Calculated Poisson's ratio and Debye temperature of crystals of space group Cmmm

The table lists the Poisson's ratio and Debye temperature of 7 crystals of space group Cmmm. All values were calculated with PBEsol in the unnamed code.

| crystal | Poisson's ratio | elastic Debye temperature (K) |
|---|---|---|
| ThLaPt4Si4 | 0.36 | 257.7 |
| ZrTi2N | 0.25 | 541.6 |
| LaWO4 | 0.37 | 356.1 |
| ZrTi2C | 0.29 | 466.8 |
| LuWO4 | 0.33 | 409.2 |
| Sc4AlInN6 | 0.21 | 796.0 |
| ScWO4 | 0.32 | 522.5 |

The Debye temperature is highest for Sc4AlInN6, with 796.0 K. It is lowest for ThLaPt4Si4, with 257.7 K. Sorting by Debye temperature roughly sorts by Poisson's ratio in the opposite direction. The match is not exact. Compare LaWO4 with ThLaPt4Si4. The Debye temperature of LaWO4 is higher, at 356.1 K versus 257.7 K. Its Poisson's ratio, at 0.37 versus 0.36, is higher all the same.